The table lists the surface energy and work function of 10 films with (110) faces that contain silicon, all calculated with PBE in VASP.

| crystal | crystal structure | film | surface energy (J/m²) | work function (eV) |
|---|---|---|---|---|
| CaLi2Si(110) | P4/mmm | 7.5 Å | 0.354 | 3.1 |
| MnNi2Si(110) | Heusler | 6.0 Å | 1.499 | 4.6 |
| Si4C(110) | C2/m | 4.8 Å | 0.913 | 4.6 |
| CoNiSiGe(110) | Pmm2 | 6.8 Å | 0.993 | 4.7 |
| VCoSi(110) | half-Heusler | 5.7 Å | 2.674 | 4.4 |
| YVSi2(110) | Pmc2_1 | 9.2 Å | 1.066 | 3.9 |
| TaIrSi2(110) | Pmn2_1 | 10.0 Å | 0.999 | 4.7 |
| TiTaSi4(110) | F222 | 8.3 Å | 2.402 | 4.2 |
| RuSi(110) | CsCl type | 16.6 Å | 1.589 | 4.9 |
| HfSi2(110) | Cmcm | 3.6 Å | 1.929 | 3.3 |

Of the crystals in the table, VCoSi(110) has the highest surface energy, at 2.674 J/m², while CaLi2Si(110) has the lowest, at 0.354 J/m². In this table, the work function and the surface energy show no clear relation to each other.